The table lists 9 point defects in crystals that contain lutetium together with their outward shift of the neighbours, defect formation energy and maximum shift of a host atom, as calculated with SevenNet-l3i5 in SevenNet.

```
crystal     crystal structure                                                    defect  mean outward shift of neighbours (Å)  defect formation energy (eV)  max. shift of a host atom (Å)
LuYTa2O8                   P2                Ta vacancy (site 2 of 2), cell of 23 atoms                                  0.38                        15.070                           1.00
LuYF6                    P2/m                               Y vacancy, cell of 31 atoms                                  0.28                        18.220                           1.76
Lu4NbAlO10                 Cc                O vacancy (site 5 of 10), cell of 31 atoms                                  0.20                         5.985                           1.08
La2LuYO6                   Pm  O vacancy (next to 1 La, 2 Lu and 1 Y), cell of 29 atoms                                  0.16                         6.582                           0.29
LaLuY2O6                 P3m1          La-on-Y antisite (4-fold site), cell of 30 atoms                                  0.07                         0.347                           0.09
La2Lu2Y2O9               P3m1  O vacancy (next to 3 La, 3 Lu and 6 O), cell of 44 atoms                                  0.01                         6.558                           0.18
LuScTa2O8                  C2                 O vacancy (site 2 of 4), cell of 23 atoms                                 -0.02                         6.248                           0.19
LuS                 rock salt                              Lu vacancy, cell of 31 atoms                                 -0.03                         0.636                           0.03
LuPO4                I4_1/amd                               O vacancy, cell of 35 atoms                                 -0.17                         4.968                           0.20
```

Of the crystals in the table, the Ta vacancy in LuYTa2O8 has the largest outward shift of the neighbours, at 0.38 Å, and the O vacancy in LuPO4 the smallest, at -0.17 Å. Where the outward shift of the neighbours is larger, the maximum shift of a host atom is usually larger too. Compare the La-on-Y antisite in LaLuY2O6 with the O vacancy in LuPO4. The outward shift of the neighbours is larger for the La-on-Y antisite in LaLuY2O6 (0.07 Å against -0.17 Å), but the maximum shift of a host atom of the La-on-Y antisite in LaLuY2O6 is smaller (0.09 Å against 0.20 Å). The defects are neutral, and their energies are for atoms exchanged with the pure elements.